## Crystals of space group Pm that contain selenium: calculated band gaps

The band gaps given here for 8 crystals of space group Pm that contain selenium were obtained by calculation, with LAK as the method and VASP as the code. Structural relaxation was carried out earlier with PBEsol, and the relaxed structures served as input for these calculations. The mean atomic mass is not a calculated result. It follows directly from the chemical formula.

```
crystal	band gap (eV)	mean atomic mass (u)
Pb6Te2Se3S	0.97	147.28
Zn2Hg4Te3Se3	0.00	129.40
MgHg5Se3S3	0.22	113.36
MgCd3Te2Se2	1.29	96.83
Cd4TeSe2S	1.19	95.91
TaVSe5	0.00	89.54
ScRh6Se2C2	0.00	76.76
MgCd5Se3S3	1.87	76.62
```

In this table, band gap and mean atomic mass show no clear relation to each other. For the 3 entries that contain cadmium, the band gap averages 1.45 eV, compared with 0.24 eV for all other entries.